Values: formation energy and density of states near the Fermi level of 12 crystals that contain lead, obtained from PBEsol calculations run in SIESTA 5.4.2. No calculation is needed for the mean atomic mass: the formula gives it.

```
crystal	mean atomic mass (u)	formation energy (eV/atom)	DOS within 0.2 eV of the Fermi level (states/eV per atom)
Ru2SnPbO6 (P4/mmm)	62.40	-1.04	1.009
Li4PbP2 (R-3m)	42.42	-0.36	0.321
MoPbS4 (Cmmm)	71.90	-0.31	0.568
LiPb (WC type)	107.07	-0.23	0.354
K4PbP2 (R-3m)	60.79	-0.16	0.959
CaMg2Pb (P4/mmm)	73.97	-0.15	0.547
AuSn2Pb2 (Ccc2)	169.76	-0.04	0.477
GePbAs2 (Fdd2)	107.42	0.05	0.360
NiAuPb4 (I422)	180.74	0.12	0.550
SiGe2Pb (P-4m2)	95.14	0.23	0.092
Si3Sn2Pb3 (Cm)	117.91	0.34	0.259
GePb4C3 (Cm)	117.18	0.82	0.342
```

Where the formation energy is higher, the mean atomic mass tends to be higher too. The trend fails for SiGe2Pb against AuSn2Pb2. With the higher formation energy (0.23 eV/atom against -0.04 eV/atom), SiGe2Pb has the lower mean atomic mass (95.14 u against 169.76 u). GePb4C3 is another exception: its formation energy is higher than that of NiAuPb4 (0.82 eV/atom against 0.12 eV/atom), yet its mean atomic mass of 117.18 u is lower than the 180.74 u of NiAuPb4. Of all entries, GePb4C3 has the highest formation energy, at 0.82 eV/atom, while Ru2SnPbO6 has the lowest, at -1.04 eV/atom. Averaged over the 3 crystals that contain germanium, the formation energy is 0.37 eV/atom, against -0.20 eV/atom for the remainder.